Point defects in crystals that contain silicon: distance to the site's neighbours, change in volume per atom and maximum gap near the Fermi level

The following data cover 8 point defects in crystals that contain silicon. Their distance to the site's neighbours, change in volume per atom and maximum gap near the Fermi level were calculated with PBE, using GPAW 26.7.0.

```json
[
  {"crystal": "SiC", "crystal structure": "I-4m2", "defect": "3.7% B, +1% biaxial strain in the (001) plane", "mean distance to neighbours (Å)": 1.78, "change in volume (%)": -0.836, "max. gap near the Fermi level (eV)": 1.09},
  {"crystal": "TiSiO4", "crystal structure": "F-43m", "defect": "25% Al", "mean distance to neighbours (Å)": 1.76, "change in volume (%)": 2.844, "max. gap near the Fermi level (eV)": 4.07},
  {"crystal": "SiGe", "crystal structure": "Cm", "defect": "P-doped, cell of 30 atoms", "mean distance to neighbours (Å)": 2.39, "change in volume (%)": -0.579, "max. gap near the Fermi level (eV)": 0.48},
  {"crystal": "Si5Ge", "crystal structure": "C2/m", "defect": "As-doped, cell of 24 atoms", "mean distance to neighbours (Å)": 2.47, "change in volume (%)": -0.319, "max. gap near the Fermi level (eV)": 0.36},
  {"crystal": "Si9Ge", "crystal structure": "R3m", "defect": "As-doped, cell of 30 atoms", "mean distance to neighbours (Å)": 2.46, "change in volume (%)": 0.150, "max. gap near the Fermi level (eV)": 0.48},
  {"crystal": "Cd4SiSnO8", "crystal structure": "F-43m", "defect": "25% In", "mean distance to neighbours (Å)": 2.28, "change in volume (%)": 1.183, "max. gap near the Fermi level (eV)": 0.20},
  {"crystal": "Si5Ge3", "crystal structure": "Cm", "defect": "Ga-doped, cell of 32 atoms", "mean distance to neighbours (Å)": 2.44, "change in volume (%)": 0.174, "max. gap near the Fermi level (eV)": 0.53},
  {"crystal": "Si", "crystal structure": "diamond", "defect": "3.12% C", "mean distance to neighbours (Å)": 2.01, "change in volume (%)": -3.894, "max. gap near the Fermi level (eV)": 0.55}
]
```

- Of the crystals listed, As-doped Si5Ge has the largest distance to the site's neighbours (2.47 Å) and TiSiO4 with 25% Al the smallest distance to the site's neighbours (1.76 Å).
- Crystals with a larger distance to the site's neighbours tend to have a smaller maximum gap near the Fermi level.
- As-doped Si9Ge is an exception: its distance to the site's neighbours is larger than that of Cd4SiSnO8 with 25% In (2.46 Å against 2.28 Å), yet its maximum gap near the Fermi level is larger (0.48 eV against 0.20 eV).
- Of the crystals listed, 4 contain germanium. Their mean distance to the site's neighbours is 2.44 Å, compared with 1.96 Å for the others.